Calculated maximum shift of a host atom, outward shift of the neighbours and gap between filled and empty levels for selenium vacancies in crystals that contain selenium

Let us work through a set of 9 selenium vacancies in crystals that contain selenium. Their maximum shift of a host atom, outward shift of the neighbours and gap between filled and empty levels were calculated with VASP at the LDA level and are listed below.

```
crystal     crystal structure                                      defect  max. shift of a host atom (Å)  mean outward shift of neighbours (Å)  gap between filled and empty levels (eV)
SrSe2                  I4/mcm                Se vacancy, cell of 23 atoms                           1.16                                -1.160                                     0.427
CdHgTeSe                 P3m1                Se vacancy, cell of 35 atoms                           0.85                                -0.309                                     0.243
CdHgSeS                   R3m                Se vacancy, cell of 27 atoms                           0.73                                -0.392                                     0.985
MgZnCd4Se6                 Pm  Se vacancy (site 2 of 6), cell of 23 atoms                           0.71                                -0.302                                     1.306
Sb4Te3Se3                  Cm  Se vacancy (site 3 of 3), cell of 29 atoms                           0.37                                -0.064                                     0.000
HfSeS                       –         Se vacancy, sheet, cell of 35 atoms                           0.35                                 0.353                                     0.000
GeSb2Te3Se                  –         Se vacancy, sheet, cell of 27 atoms                           0.20                                -0.070                                     0.140
TlBiTeSe                  R3m                Se vacancy, cell of 27 atoms                           0.19                                -0.143                                     0.233
SnPb2Se3                 P2/m  Se vacancy (site 4 of 4), cell of 23 atoms                           0.12                                -0.074                                     0.000
```

The 3 crystals that contain cadmium have a mean gap between filled and empty levels of 0.845 eV. For the others, the mean is 0.133 eV. Now compare gap between filled and empty levels with outward shift of the neighbours. On the whole, the crystals with a larger gap between filled and empty levels are the ones whose outward shift of the neighbours is smaller. An exception appears with the Se vacancy in MgZnCd4Se6 and the Se vacancy in SrSe2. Although the Se vacancy in MgZnCd4Se6 has the larger gap between filled and empty levels (1.306 eV against 0.427 eV), its outward shift of the neighbours of -0.302 Å is larger than the -1.160 Å of the Se vacancy in SrSe2.